**Crystals with the wurtzite structure: band gap, density and lattice parameter a**

For 11 crystals with the wurtzite structure, the band gap, density and lattice parameter a were calculated at the PBEsol+D3 level using SIESTA. The results are collected in the following table.

| crystal | band gap (eV) | density (g/cm³) | a (Å) |
|---|---|---|---|
| SiC | 2.126 | 3.2 | 3.08 |
| AlN | 4.324 | 3.3 | 3.11 |
| GaN | 1.951 | 6.1 | 3.18 |
| CdO | 0.000 | 6.6 | 3.66 |
| ZnSe | 1.536 | 5.4 | 3.98 |
| GaAs | 0.489 | 5.3 | 4.00 |
| AlAs | 1.720 | 3.7 | 4.01 |
| CdSe | 0.784 | 5.8 | 4.28 |
| MgTe | 2.567 | 3.8 | 4.55 |
| CdTe | 0.907 | 6.0 | 4.56 |
| HgTe | 0.000 | 8.0 | 4.59 |

For the 3 entries that contain cadmium, the band gap averages 0.564 eV. For all other entries it averages 1.839 eV. A higher density mostly goes with a smaller band gap in this table. An exception: GaN has a higher density than GaAs (6.1 g/cm³ and 5.3 g/cm³), but the band gap of GaN, 1.951 eV, is larger than that of GaAs, 0.489 eV.